# Computed substitution energy and gap between filled and empty levels of selected point defects in crystals that contain oxygen

The substitution energy and gap between filled and empty levels of 9 point defects in crystals that contain oxygen are given in the table below. None of these values is measured: each was calculated with PBEsol in Quantum ESPRESSO 7.5.

| crystal | crystal structure | defect | substitution energy (eV) | gap between filled and empty levels (eV) |
|---|---|---|---|---|
| Ga3InO6 | R3 | Al-doped, cell of 40 atoms | -2.7 | 2.2 |
| LiTaO3 | R3c | Re-doped, cell of 40 atoms | 5.1 | 1.4 |
| KLiNb2O6 | C2 | Ti-doped, cell of 30 atoms | 1.2 | 1.0 |
| TiMnNi2O6 | R3 | Pb-doped, cell of 40 atoms | 1.4 | 0.2 |
| MnCO3 | R-3c | Ga-doped, cell of 40 atoms | 1.3 | 0.1 |
| LiGeBO4 | I-4 | Hg-doped, −1.2% biaxial strain in the (001) plane, cell of 56 atoms | 6.4 | 0.0 |
| Mg5ZnO6 | C2/m | P-doped, cell of 24 atoms | 7.7 | 0.0 |
| GeSn3O8 | Immm | In-doped, cell of 24 atoms | 2.3 | 0.0 |
| Ba3SrNb2O9 | P-3m1 | N-doped, cell of 30 atoms | 5.1 | 0.0 |

Broadly speaking, the substitution energy falls as the gap between filled and empty levels rises, though there are some exceptions. Re-doped LiTaO3 and Ga-doped MnCO3 are a case where the tendency fails, since Re-doped LiTaO3 has the larger gap between filled and empty levels (1.4 eV compared with 0.1 eV) but a substitution energy that is higher (5.1 eV compared with 1.3 eV).